The following table holds calculated elastic constant C11, bulk modulus, longitudinal speed of sound and lattice parameter a for 10 crystals with the zinc-blende structure. We run all calculations with PBEsol+D3(BJ) in SIESTA 5.4.2.

| crystal | C11 (GPa) | bulk modulus (GPa) | longitudinal speed of sound (km/s) | a (Å) |
|---|---|---|---|---|
| ZnSe | 89 | 70.9 | 4.29 | 5.63 |
| InP | 96 | 69.0 | 4.80 | 5.86 |
| HgS | 75 | 66.1 | 3.30 | 5.87 |
| InAs | 84 | 61.3 | 4.13 | 6.07 |
| CdSe | 67 | 58.8 | 3.58 | 6.00 |
| AlSb | 85 | 58.0 | 4.76 | 6.13 |
| GaSb | 86 | 56.0 | 4.19 | 6.08 |
| HgTe | 64 | 54.0 | 3.01 | 6.50 |
| MgSe | 62 | 51.1 | 4.63 | 5.92 |
| InSb | 66 | 46.5 | 3.60 | 6.48 |

The table places ZnSe at one end of the bulk modulus range, with 70.9 GPa, and InSb at the other, with 46.5 GPa. In most cases, a larger lattice parameter a goes together with a lower bulk modulus. The tendency does not hold for AlSb and MgSe. With 6.13 Å against 5.92 Å, AlSb has the larger lattice parameter a, yet its bulk modulus (58.0 GPa) is higher than that of MgSe (51.1 GPa). On average, the bulk modulus comes to 53.5 GPa for the 3 crystals that contain antimony and to 61.6 GPa for the rest. Along AlSb 58.0 GPa, GaSb 56.0 GPa, InSb 46.5 GPa, where one element moves down its group, the bulk modulus falls step by step.